The values in the table were obtained from r2SCAN+D3(BJ) calculations in the unnamed plane-wave code and cover the mean nearest-neighbour distance and electron affinity of 13 films that contain oxygen.

```
crystal           crystal structure    film  mean nearest-neighbour distance (Å)  electron affinity (eV)
Ag2CO3(001)                  P2_1/m   4.9 Å                                 1.55                   4.144
CdSO4(100)                   Pmn2_1  13.0 Å                                 1.60                   4.284
GeO2(10-11)                  P3_121  10.3 Å                                 1.71                   6.406
KClO3(11-20)                    R3m  17.1 Å                                 1.76                   1.087
Zn2SiO4(010)                   Pbam   9.4 Å                                 1.82                   3.133
RbSrCO3F(11-20)               P-6m2   7.9 Å                                 1.84                   1.307
ScGaCu2O4(11-20)              P-3m1   6.2 Å                                 1.85                   3.116
TiRuO4(100)                    Cmmm   6.5 Å                                 1.87                   5.719
ZnAlInO4(11-20)                 R3m   8.2 Å                                 1.90                   3.954
ZnO(110)                   P4_2/mnm  13.7 Å                                 1.91                   4.642
YTaO4(010)                     P2/c  11.1 Å                                 1.95                   3.177
SnO2(110)                    rutile  10.2 Å                                 2.01                   6.227
Sr2SnO4(110)                   Cmce  13.0 Å                                 2.14                   2.531
```

In this table, the mean nearest-neighbour distance and the electron affinity showed no clear relation.